The mean nearest-neighbour distance and formation energy of 15 crystals that contain niobium are given in the table below. None of these values is measured: each was calculated with LDA in Quantum ESPRESSO.

| crystal | structure | mean nearest-neighbour distance (Å) | formation energy (eV/atom) |
|---|---|---|---|
| Ta2Nb2BC | P-3m1 | 2.20 | -0.4392 |
| NbN | wurtzite | 1.96 | -1.1011 |
| Nb4As3C | P3m1 | 2.48 | -0.4763 |
| NbN | NiAs type | 2.18 | -1.5693 |
| NbMoO4 | P-42_1m | 1.97 | -2.6172 |
| NbWMo | Fmm2 | 2.70 | -0.0731 |
| TiNbO4 | Cm | 1.89 | -3.1291 |
| TaNbVN3 | P3m1 | 2.13 | -1.5353 |
| TiTaNbMo3 | Cmm2 | 2.68 | -0.0996 |
| Li2NbBiO6 | R3 | 2.00 | -2.1009 |
| Nb2C | CdI2 type | 2.17 | -0.5330 |
| NbCoSn | half-Heusler | 2.53 | -0.4093 |
| NbAu2 | I4/mmm | 2.79 | -0.1025 |
| NbTeSe | P-3m1 | 2.64 | -0.6490 |
| ZrHf2Nb3N6 | P3m1 | 2.20 | -1.8116 |

Looking at the formation energy, the two ends of the range are NbWMo at -0.0731 eV/atom and TiNbO4 at -3.1291 eV/atom. On the whole, crystals with a larger mean nearest-neighbour distance also have a higher formation energy, although the pattern is not perfect. One exception concerns NbTeSe and Ta2Nb2BC. The mean nearest-neighbour distance is larger for NbTeSe (2.64 Å) than for Ta2Nb2BC (2.20 Å), while the formation energy of NbTeSe, at -0.6490 eV/atom, is lower than that of Ta2Nb2BC, at -0.4392 eV/atom.